**Worked example: transverse speed of sound, elastic constant C33 and mean nearest-neighbour distance of crystals of space group R3m**

For this exercise we take 10 crystals of space group R3m and tabulate their transverse speed of sound, elastic constant C33 and mean nearest-neighbour distance. Every value was calculated with PET-OMat-S+D3(BJ), using UPET 0.3.1.

| crystal | transverse speed of sound (km/s) | C33 (GPa) | mean nearest-neighbour distance (Å) |
|---|---|---|---|
| KLaBrN | 2.144 | 69.6 | 2.77 |
| LiAgCl2 | 1.102 | 53.0 | 2.38 |
| ScAlIn2N4 | 4.175 | 397.0 | 2.21 |
| Al2AsP | 3.712 | 155.6 | 2.38 |
| Al4AsP3 | 4.034 | 163.6 | 2.37 |
| GaAlAs2 | 2.986 | 139.1 | 2.46 |
| Zn2HgS3 | 2.175 | 130.0 | 2.36 |
| Ga3In2N5 | 3.509 | 324.0 | 1.99 |
| AlIn3Sb3As | 2.027 | 87.9 | 2.64 |
| Al2PN | 4.678 | 276.2 | 2.02 |

The elastic constant C33 and the transverse speed of sound broadly rise together: the crystals with a higher elastic constant C33 are, for the most part, those with a higher transverse speed of sound. Compare Ga3In2N5 with Al4AsP3. The elastic constant C33 of Ga3In2N5 is higher (324.0 GPa against 163.6 GPa), while its transverse speed of sound is lower (3.509 km/s against 4.034 km/s).